For 9 crystals that contain phosphorus we calculated the maximum zone-centre phonon frequency without LO shift and shear modulus with SevenNet-0, using SevenNet, and the results are collected in the table below.

```
crystal     structure  max. phonon at Γ, no LO shift (cm⁻¹)  shear modulus (GPa)
Al6AsP5         P-4m2                                418.20                32.38
TaPO4            Cmmm                                871.99                79.74
In6PN5             Cm                                471.36                32.55
Sc2Al2GaP5       Imm2                                382.06                16.89
In6Sb2AsP3         Pm                                288.60                15.52
Li2TaPO6          R-3                                949.56               113.99
Rb2NbAsP         Immm                                198.80                16.50
NbPO4            Cmcm                                962.76                59.67
Al3BAs2P2        Pmm2                                614.43                35.52
```

- At one end of the range sits NbPO4, whose maximum zone-centre phonon frequency without LO shift is 962.76 cm⁻¹, and at the other end sits Rb2NbAsP, with 198.80 cm⁻¹.
- The maximum zone-centre phonon frequency without LO shift tends to follow the shear modulus, being higher for most crystals whose shear modulus is higher.
- TaPO4 and NbPO4 run against this tendency. Although the shear modulus of TaPO4 is higher, 79.74 GPa as against 59.67 GPa, its maximum zone-centre phonon frequency without LO shift (871.99 cm⁻¹) is lower than that of NbPO4 (962.76 cm⁻¹).